Computed maximum gap near the Fermi level and distance to the site's neighbours for point defects in crystals that contain tantalum

Using PBEsol in Quantum ESPRESSO, we computed the maximum gap near the Fermi level and distance to the site's neighbours of 8 point defects in crystals that contain tantalum. The table summarizes what came out.

| crystal | crystal structure | defect | max. gap near the Fermi level (eV) | mean distance to neighbours (Å) |
|---|---|---|---|---|
| KTaO3 | cubic perovskite | 14.3% Ba | 2.3 | 2.811 |
| K3Ta2NbO9 | P4/mmm | F-doped, cell of 60 atoms | 1.7 | 2.175 |
| Na2Ta4O11 | R-3c | Li-doped, cell of 34 atoms | 3.5 | 2.541 |
| TaNbO5 | Pm | 5% N | 0.9 | 2.065 |
| TaCu3S4 | P-43m | Sb-doped, cell of 32 atoms | 1.5 | 2.619 |
| Ta2O5 | Cmmm | 12.5% W | 1.5 | 1.950 |
| Ta3SbO10 | Pmm2 | 5% F | 0.9 | 2.034 |
| Y2TaNbO8 | C2 | 12.5% P | 0.7 | 1.927 |

In most rows, a larger distance to the site's neighbours is paired with a larger maximum gap near the Fermi level. Treat this as a tendency, not a rule. When TaNbO5 with 5% N and Ta2O5 with 12.5% W are compared, the tendency is reversed: TaNbO5 with 5% N has the larger distance to the site's neighbours, 2.065 Å against 1.950 Å, yet its maximum gap near the Fermi level is smaller, 0.9 eV against 1.5 eV. Of the crystals listed, Li-doped Na2Ta4O11 has the largest maximum gap near the Fermi level (3.5 eV) and Y2TaNbO8 with 12.5% P has the smallest maximum gap near the Fermi level (0.7 eV). The 3 crystals that contain niobium have a mean maximum gap near the Fermi level of 1.1 eV. The others average 1.9 eV.